### Mean nearest-neighbour distance and surface energy for a set of films with (11-20) faces

This section reports mean nearest-neighbour distance and surface energy of 11 films with (11-20) faces, computed with PET-OMat-S in UPET.

```
crystal,crystal structure,film,mean nearest-neighbour distance (Å),surface energy (J/m²)
VGaGe2(11-20),P3m1,8.2 Å,2.5335,0.392
GaAlAs2(11-20),R3m,6.1 Å,2.4679,0.669
CrAgSe2(11-20),R3m,3.8 Å,2.4711,0.285
TiSiC2(11-20),P3m1,4.9 Å,1.8747,1.893
Al2TeC(11-20),R3m,7.2 Å,2.1005,0.424
InAlN2(11-20),P3m1,6.6 Å,1.9144,1.345
CoNiSi2Ge2(11-20),R3m,7.8 Å,2.3567,1.144
TiWPC(11-20),R3m,4.7 Å,2.1965,1.896
TiAs(11-20),P6_3/mmc,7.2 Å,2.4958,1.263
CrN(11-20),WC type,5.3 Å,1.9311,2.463
Pb2TeS(11-20),R-3m,8.9 Å,2.8474,0.204
```

Crystals with a larger mean nearest-neighbour distance tend to have a lower surface energy, though not in every case. The tendency does not hold for TiAs(11-20) compared with Al2TeC(11-20). With a larger mean nearest-neighbour distance (2.4958 Å, against 2.1005 Å for Al2TeC(11-20)), TiAs(11-20) has a higher surface energy, 1.263 J/m² against 0.424 J/m². At the upper end of the mean nearest-neighbour distance range is Pb2TeS(11-20) with 2.8474 Å. At the lower end is TiSiC2(11-20) with 1.8747 Å.